### Calculated minimum direct gaps for crystals of three elements

The table below gives the minimum direct gaps of 13 crystals of three elements, calculated with PW91+SOC in GPAW. Before these calculations, the structures had been relaxed with PBEsol, which is not the method used for the values here. The mean atomic mass follows from the formula of each crystal and was not calculated.

| crystal | structure | mean atomic mass (u) | minimum direct gap (eV) |
|---|---|---|---|
| Ga3SbP2 | I-4m2 | 65.48 | 0.35 |
| Al2AsP | P-4m2 | 39.96 | 1.40 |
| NaAsF6 | Fm-3m | 26.49 | 4.98 |
| Si3Ge5Sn2 | C2 | 68.48 | 0.56 |
| GaAlN2 | P3m1 | 31.18 | 2.98 |
| B3SbP2 | I-4m2 | 36.02 | 0.40 |
| NaSbF6 | Fm-3m | 32.34 | 5.07 |
| Ga2AsP | P-4m2 | 61.34 | 1.05 |
| GaAlAs2 | P-4m2 | 61.64 | 0.98 |
| Al3SbP2 | I-4m2 | 44.11 | 1.03 |
| NaPF6 | Fm-3m | 20.99 | 7.23 |
| Zn2SeS | P-4m2 | 60.45 | 1.55 |
| MgSiN2 | P3m1 | 20.10 | 1.62 |

If we sort the table by minimum direct gap, NaPF6 comes out on top with 7.23 eV and Ga3SbP2 at the bottom with 0.35 eV. A higher mean atomic mass usually goes with a smaller minimum direct gap in this table. This is a tendency, and it has exceptions. Ga2AsP and B3SbP2 run against this: Ga2AsP has the higher mean atomic mass (61.34 u against 36.02 u), yet its minimum direct gap is larger (1.05 eV against 0.40 eV).